This table gives calculated density and longitudinal speed of sound for 6 crystals that contain gallium. The calculations used PBE and were run in SIESTA 5.4.2.

```
crystal,density (g/cm³),longitudinal speed of sound (km/s)
GaAs (wurtzite),5.0,4.643
Al2GaSb3 (I-4m2),4.4,4.421
GaF3 (R-3c),4.3,4.882
GaAlAs2 (P-4m2),4.3,5.260
GaP (R-3m),3.9,5.738
Mg3GaC (Pm-3m),2.9,6.423
```

As a rule, though with some exceptions, the density is lower for crystals whose longitudinal speed of sound is higher. Against this tendency, the density of GaAs is higher than that of Al2GaSb3, 5.0 g/cm³ as opposed to 4.4 g/cm³, even though GaAs has the higher longitudinal speed of sound of the two (4.643 km/s as opposed to 4.421 km/s). Of the crystals listed, GaAs has the highest density, at 5.0 g/cm³, and Mg3GaC has the lowest, at 2.9 g/cm³.